Survey of films that contain carbon: ionisation energy and band gap

The table lists the ionisation energy and band gap of 8 films that contain carbon, all calculated with PBE in ABINIT.

```
crystal	crystal structure	film	ionisation energy (eV)	band gap (eV)
KCaCO3F(11-20)	P-6m2	5.2 Å	5.60	3.856
SiC(10-10)	wurtzite	10.7 Å, H-capped	4.95	2.771
ZrSiC2(10-10)	P6_3mc	8.8 Å	4.21	0.470
Al2CO(11-20)	P-6m2	8.7 Å	5.10	2.227
Al4C3(10-11)	R-3m	8.7 Å	4.27	1.432
SiSnC2(11-20)	R3m	5.0 Å	4.79	0.182
CaSc2CO2(100)	I4/mmm	3.9 Å	2.39	0.534
HfC(0001)	P6_3/mmc	11.6 Å	3.96	0.359
```

The largest band gap belongs to KCaCO3F(11-20) (3.856 eV), the smallest band gap to SiSnC2(11-20) (0.182 eV). There is a tendency for the band gap to be larger in crystals whose ionisation energy is higher. Compare SiSnC2(11-20) with CaSc2CO2(100): a higher ionisation energy for SiSnC2(11-20) (4.79 eV against 2.39 eV) comes with a smaller band gap (0.182 eV against 0.534 eV). Averaged over the 3 crystals that contain oxygen, the band gap is 2.206 eV. For the remaining crystals it is 1.043 eV.